### Films that contain nitrogen: calculated density of states near the Fermi level and work function

The density of states near the Fermi level and work function of 14 films that contain nitrogen were calculated with PBE, using GPAW 26.7.0, and are collected in the table. The crystal structures had been relaxed beforehand with PBEsol.

```
crystal        crystal structure                    film  DOS within 0.2 eV of the Fermi level (states/eV per atom)  work function (eV)
Sr2N(11-20)                 R-3m                   9.5 Å                                                       0.39               2.179
CeHfN2(110)               P4/mmm                   9.5 Å                                                       0.85               1.954
HfTiN(100)                Pmn2_1                   7.8 Å                                                       0.81               3.271
TiN(001)               rock salt                   8.4 Å                                                       0.52               2.825
Ga2AsN(110)                 C2/m                  10.2 Å                                                       0.38               4.356
InB2N3(110)                    –  8 Å, In at the surface                                                       0.25               3.752
TaNbCN(11-20)                R3m                   6.3 Å                                                       0.55               3.913
HfN(001)               rock salt                   9.1 Å                                                       0.45               2.287
TiVCN(11-20)                 R3m                   4.4 Å                                                       0.53               3.946
CaGaN(100)                P4/nmm                   8.8 Å                                                       0.20               3.150
TaWN2(11-20)                P3m1                   4.5 Å                                                       0.36               3.518
Ti2N(110)               I4_1/amd                   4.4 Å                                                       1.26               3.248
Ca2N(11-20)                 R-3m                  10.7 Å                                                       0.36               2.256
Ti2CN(110)                P4/mmm                   8.5 Å                                                       0.26               3.453
```

The lowest density of states near the Fermi level in the table is that of CaGaN(100) (0.20 states/eV per atom), and the highest density of states near the Fermi level is that of Ti2N(110) (1.26 states/eV per atom). The table reveals no consistent connection between work function and density of states near the Fermi level.